Table of minimum direct gap, ionisation energy and electron affinity for films with (100) faces

For 16 films with (100) faces, the table lists minimum direct gap, ionisation energy and electron affinity as calculated at the HSE06@PBE level in GPAW 26.7.0. The geometries come from a prior relaxation with PBEsol.

| crystal | crystal structure | film | minimum direct gap (eV) | ionisation energy (eV) | electron affinity (eV) |
|---|---|---|---|---|---|
| Si3Ge(100) | Pmn2_1 | 5.8 Å, H-capped | 2.143 | 5.1 | 3.00 |
| AlIn2As3(100) | I-4m2 | 8.4 Å | 1.687 | 5.3 | 3.70 |
| LiGaSeS(100) | Pmn2_1 | 5.8 Å | 3.020 | 6.5 | 3.66 |
| ZrHfO4(100) | I-4m2 | 6.0 Å | 5.820 | 7.7 | 2.08 |
| Al2In3As5(100) | Imm2 | 6.3 Å | 1.165 | 5.5 | 4.51 |
| Ga3AsP2(100) | I-4m2 | 7.8 Å | 2.315 | 5.6 | 3.82 |
| HfSnS4(100) | P2_1 | 6.2 Å | 2.452 | 7.3 | 4.81 |
| Al3SbAs2(100) | Imm2 | 8.3 Å | 1.923 | 5.6 | 3.89 |
| In3AsP2(100) | I-4m2 | 4.2 Å | 2.329 | 5.6 | 3.27 |
| AlGaO3(100) | C2/m | 17.5 Å | 5.020 | 8.2 | 3.16 |
| AlGa4N5(100) | I-4 | 10.6 Å | 0.595 | 6.3 | 5.73 |
| Si2CN4(100) | Aea2 | 11.0 Å | 5.171 | 7.5 | 2.31 |
| SrBrF(100) | P4/nmm | 6.3 Å | 4.924 | 6.3 | 1.41 |
| CaCdF4(100) | C2/m | 18.7 Å | 6.465 | 9.7 | 3.25 |
| GaIn2P3(100) | I-4m2 | 8.1 Å | 2.033 | 5.6 | 3.75 |
| BaZnAsF(100) | P4/nmm | 4.2 Å | 1.746 | 4.4 | 2.61 |

The ionisation energy ranges from 4.4 eV for BaZnAsF(100) to 9.7 eV for CaCdF4(100). On the whole, the minimum direct gap rises with the ionisation energy, though not for every pair. The tendency does not hold for AlGa4N5(100) and Si3Ge(100). Although AlGa4N5(100) has the higher ionisation energy, 6.3 eV compared with 5.1 eV, its minimum direct gap of 0.595 eV is smaller than the 2.143 eV of Si3Ge(100). Mean ionisation energy: 5.3 eV for the 6 crystals that contain arsenic, 7.0 eV for the rest.